Table of mean nearest-neighbour distance, density and Debye temperature, calculated with SevenNet-0+D3(BJ) in SevenNet, covering 10 crystals that contain niobium.

\begin{tabular}{lrrr}
\hline
crystal & mean nearest-neighbour distance (Å) & density (g/cm³) & elastic Debye temperature (K) \\
\hline
Na2Nb4O11 (C2/m) & 1.919 & 3.9 & 327.4 \\
MgNb2O6 (P2\_1/c) & 1.930 & 4.9 & 509.0 \\
MgNb2O6 (P2\_12\_12) & 1.938 & 4.9 & 482.2 \\
YNbSi2O8 (I-4) & 1.742 & 5.0 & 621.1 \\
TaNbAl2O8 (Cm) & 1.874 & 5.3 & 538.0 \\
TaNbGa2O8 (Cm) & 1.903 & 5.9 & 447.3 \\
NbCuO3 (R-3c) & 1.985 & 6.0 & 438.8 \\
Lu4NbGaO10 (Cc) & 1.961 & 7.5 & 315.5 \\
NbTlO4 (P2/c) & 1.976 & 7.7 & 310.7 \\
NbAlPb2O6 (Pmm2) & 2.028 & 8.3 & 405.4 \\
\hline
\end{tabular}

- YNbSi2O8 has the highest Debye temperature, at 621.1 K. NbTlO4 has the lowest, at 310.7 K.
- There is a general tendency here for a larger mean nearest-neighbour distance to go with a lower Debye temperature.
- The trend fails for MgNb2O6 (P2_1/c) and TaNbGa2O8. Although the mean nearest-neighbour distance of MgNb2O6 (P2_1/c) is larger (1.930 Å, against 1.903 Å), its Debye temperature is higher, at 509.0 K against 447.3 K.
- The mean nearest-neighbour distance hardly differs between Na2Nb4O11 (1.919 Å) and MgNb2O6 (P2_1/c) (1.930 Å), yet the Debye temperature does: 327.4 K against 509.0 K.